Calculated effective electron mass, formation energy and mean nearest-neighbour distance for 6 crystals of space group R-3m that contain fluorine follow. Method: r2SCAN, program: VASP.

```
crystal,electron mass (mₑ),formation energy (eV/atom),mean nearest-neighbour distance (Å)
CuPF4,1.3,-1.41,1.872
CuAsF4,1.2,-1.58,2.094
CuSbF4,1.1,-1.83,2.223
CuBiF4,0.9,-1.96,2.295
NaHF2,0.6,-2.41,1.422
Cs2ClF,0.4,-2.53,3.162
```

Sorted by effective electron mass, the crystals stand in exactly the same order as sorted by formation energy. The highest formation energy in the table belongs to CuPF4 (-1.41 eV/atom), the lowest to Cs2ClF (-2.53 eV/atom).